For 6 crystals that contain silicon, the minimum direct gap, mean nearest-neighbour distance and density were calculated at the PBE+SOC level in VASP 6.6.1. The results are tabulated below. The mean atomic mass column was taken from the formula, not from the calculations.

| crystal | structure | minimum direct gap (eV) | mean nearest-neighbour distance (Å) | density (g/cm³) | mean atomic mass (u) |
|---|---|---|---|---|---|
| SiGe | zinc blende | 1.234 | 2.4309 | 3.8 | 50 |
| SiGe | Pmm2 | 0.634 | 2.4045 | 3.8 | 50 |
| SiGe | Imm2 | 0.427 | 2.4153 | 3.8 | 50 |
| SiGe | Amm2 | 0.405 | 2.4044 | 3.8 | 50 |
| SiGe | wurtzite | 0.293 | 2.4264 | 3.8 | 50 |
| OsSi | P2_13 | 0.256 | 2.3880 | 13.2 | 109 |

The mean nearest-neighbour distance was largest for SiGe (zinc blende) (2.4309 Å) and smallest for OsSi (2.3880 Å). In most cases, the crystals with the higher mean atomic mass showed the smaller mean nearest-neighbour distance.